For 11 crystals that contain platinum we compute the density and formation energy with PBEsol in the unnamed code. The table gives the values. The column for the mean atomic mass follows from each formula and needs no calculation.

\begin{tabular}{lrrrr}
\hline
crystal & structure & density (g/cm³) & mean atomic mass (u) & formation energy (eV/atom) \\
\hline
Ni2PtRu3 & Pmma & 13.38 & 103 & 0.1563 \\
Pt3Rh & Cu3Au type & 19.51 & 172 & -0.0110 \\
Mn3Ni2Pt & Pmma & 10.35 & 80 & -0.0190 \\
Pd2Pt7 & P-31m & 19.55 & 175 & -0.0191 \\
Cr3Pt & Pm-3n & 11.85 & 88 & -0.0234 \\
NiCu9Pt2 & Cmmm & 11.85 & 85 & -0.0750 \\
Fe3Ni2Pt & Pmma & 11.37 & 80 & -0.0987 \\
Pt6SiGe2 & P-62m & 16.64 & 149 & -0.4871 \\
Pt3O4 & Pm-3n & 12.45 & 93 & -0.5134 \\
AlInPt6 & P4/mmm & 17.88 & 164 & -0.5397 \\
PtSi & Pnma & 12.44 & 112 & -0.7343 \\
\hline
\end{tabular}

Ni2PtRu3 gives the highest formation energy, 0.1563 eV/atom. At the other end, PtSi gives -0.7343 eV/atom. We find no clear connection between the formation energy and the density here. For the 4 crystals that contain nickel, the mean formation energy is -0.0091 eV/atom, compared with -0.3326 eV/atom for the rest.